We compute the outward shift of the neighbours and maximum shift of a host atom of 8 point defects in crystals that contain zirconium with SevenNet-l3i5, using SevenNet, and collect the results in the table.

```
crystal   crystal structure                                      defect  mean outward shift of neighbours (Å)  max. shift of a host atom (Å)
Zr2HfN3              I4/mmm         Hf-on-Zr antisite, cell of 30 atoms                                  −0.1                            0.1
ZrNi2           cubic Laves                Ni vacancy, cell of 23 atoms                                  −0.1                            0.1
ZrTiH2                 Pmmm                Zr vacancy, cell of 31 atoms                                   0.0                            0.1
ZrHfSe4                   –  Zr-on-Hf antisite, sheet, cell of 36 atoms                                   0.0                            0.0
ZrTi4N5                I4/m                Ti vacancy, cell of 29 atoms                                   0.1                            0.1
SrZrTeO6               P312                 O vacancy, cell of 26 atoms                                   0.1                            0.4
ZrHf3O8                  P1  Hf vacancy (site 1 of 3), cell of 23 atoms                                   0.3                            0.8
ZrC             zinc blende                Zr vacancy, cell of 31 atoms                                   0.5                            0.5
```

A larger outward shift of the neighbours tends to go with a larger maximum shift of a host atom in this set. An exception is the Zr-on-Hf antisite in ZrHfSe4, whose outward shift of the neighbours of 0.0 Å is larger than that of the Hf-on-Zr antisite in Zr2HfN3 (−0.1 Å), while its maximum shift of a host atom, 0.0 Å, is smaller than that of the Hf-on-Zr antisite in Zr2HfN3, 0.1 Å.